### Calculated density and mean nearest-neighbour distance for crystals of space group Pn-3m

I ran PET-OMAD-S calculations in UPET 0.3.1 for 6 crystals of space group Pn-3m and collected their density and mean nearest-neighbour distance in the table below. The mean atomic mass needs no calculation beyond the formula itself.

```
crystal   density (g/cm³)  mean nearest-neighbour distance (Å)  mean atomic mass (u)
Li2Se               1.911                               2.3572                 30.95
Zn3P2               4.832                               2.4330                 51.62
Al3GaAu2            8.297                               2.6061                 90.77
Ag2Se               5.584                               2.4234                 98.24
Au2S                9.886                               2.2649                142.00
Hg3Sb2              9.169                               2.9185                169.06
```

On the whole, the density is higher where the mean atomic mass is higher. One pair that does not fit is Ag2Se (mean atomic mass 98.24 u, density 5.584 g/cm³) and Al3GaAu2 (mean atomic mass 90.77 u, density 8.297 g/cm³). The mean atomic mass of Ag2Se is higher, and still its density is lower. Density is mean atomic mass divided by volume per atom. For Ag2Se the mean atomic mass is higher than for Al3GaAu2, but the volume per atom is larger still, 29.21 Å³ against 18.17 Å³. This outweighs the mass, so Ag2Se comes out less dense. Of all entries, Au2S comes out with the highest density (9.886 g/cm³). The lowest density is that of Li2Se, at 1.911 g/cm³.